# On the maximum atomic spin moment and gap between filled and empty levels of point defects in crystals that contain potassium

PBEsol calculations in SIESTA give the maximum atomic spin moment and gap between filled and empty levels shown below for 8 point defects in crystals that contain potassium. Structures were relaxed beforehand with PBE.

```
crystal    crystal structure                                           defect  max. spin moment of an atom (μB)  gap between filled and empty levels (eV)
K2PdC2                 P-3m1                 H interstitial, cell of 31 atoms                               0.4                                     0.131
KCrP2S7                   C2  P-on-S antisite (site 3 of 4), cell of 33 atoms                               2.8                                     0.601
KBe2BO3F2                R32                     Be vacancy, cell of 35 atoms                               0.4                                     0.024
KInBr2                 P-3m1                Br interstitial, cell of 37 atoms                               0.1                                     0.000
K2GeAs2                 Ibam                       Se-doped, cell of 30 atoms                               0.2                                     0.000
KNiF3       cubic perovskite                       Au-doped, cell of 30 atoms                               1.5                                     0.042
KCl                rock salt                      K vacancy, cell of 31 atoms                               0.1                                     0.000
K6Si2O7               P2_1/c        K vacancy (site 1 of 3), cell of 29 atoms                               0.1                                     0.000
```

A larger maximum atomic spin moment mostly goes with a larger gap between filled and empty levels. One case against the tendency is Au-doped KNiF3 versus the H interstitial in K2PdC2: maximum atomic spin moment 1.5 μB against 0.4 μB, but gap between filled and empty levels 0.042 eV against 0.131 eV, so the gap between filled and empty levels of Au-doped KNiF3 is smaller.